This table collects calculated values for 16 crystals that contain tungsten. The properties shown are volume per atom and minimum optical phonon frequency, and every value comes from PBE calculations in CP2K.

<table>
<tr><th>crystal</th><th>volume per atom (Å³)</th><th>min. optical phonon at Γ (cm⁻¹)</th></tr>
<tr><td>TaWSi2 (P4/mmm)</td><td>16.345</td><td>-83</td></tr>
<tr><td>W3MoSe12 (P4/mmm)</td><td>30.276</td><td>-88</td></tr>
<tr><td>WSi2 (P6_222)</td><td>13.596</td><td>150</td></tr>
<tr><td>TiW (Cmmm)</td><td>16.143</td><td>147</td></tr>
<tr><td>ReWMoS9 (P3m1)</td><td>27.174</td><td>-72</td></tr>
<tr><td>ReWMoSe9 (P3m1)</td><td>31.099</td><td>-51</td></tr>
<tr><td>TaWSe8 (P422)</td><td>23.262</td><td>-84</td></tr>
<tr><td>Cd2WMoO8 (P2)</td><td>13.028</td><td>68</td></tr>
<tr><td>TaWGe2 (P4/mmm)</td><td>17.648</td><td>-90</td></tr>
<tr><td>TaWC2 (P4/mmm)</td><td>10.729</td><td>116</td></tr>
<tr><td>TaW5 (Cmmm)</td><td>16.321</td><td>66</td></tr>
<tr><td>WP2 (P6_3/mmc)</td><td>16.740</td><td>73</td></tr>
<tr><td>NbWSe4 (Cmmm)</td><td>22.797</td><td>-25</td></tr>
<tr><td>NbW5 (Cmmm)</td><td>16.347</td><td>62</td></tr>
<tr><td>AlW2N (P6_3/mmc)</td><td>12.871</td><td>16</td></tr>
<tr><td>W2Mo (CdI2 type)</td><td>15.942</td><td>158</td></tr>
</table>

Of all the crystals in the table, W2Mo has the highest minimum optical phonon frequency, at 158 cm⁻¹, and TaWGe2 has the lowest minimum optical phonon frequency, at -90 cm⁻¹. Comparing any two crystals in the table, the one with the higher minimum optical phonon frequency will usually have the smaller volume per atom. This is a general pattern rather than a rule without exceptions. ReWMoSe9 does not follow this pattern. Its minimum optical phonon frequency of -51 cm⁻¹ is higher than the -90 cm⁻¹ of TaWGe2, yet its volume per atom, 31.099 Å³, is larger than that of TaWGe2 (17.648 Å³). A simple series shows a clear trend. In TaWC2 116 cm⁻¹, TaWSi2 -83 cm⁻¹, TaWGe2 -90 cm⁻¹, one element is replaced by the next one down its group, and each replacement lowers the minimum optical phonon frequency. A negative value in this phonon table should not be read as a real frequency below zero. It marks an imaginary frequency, which shows that the structure is not stable in this form.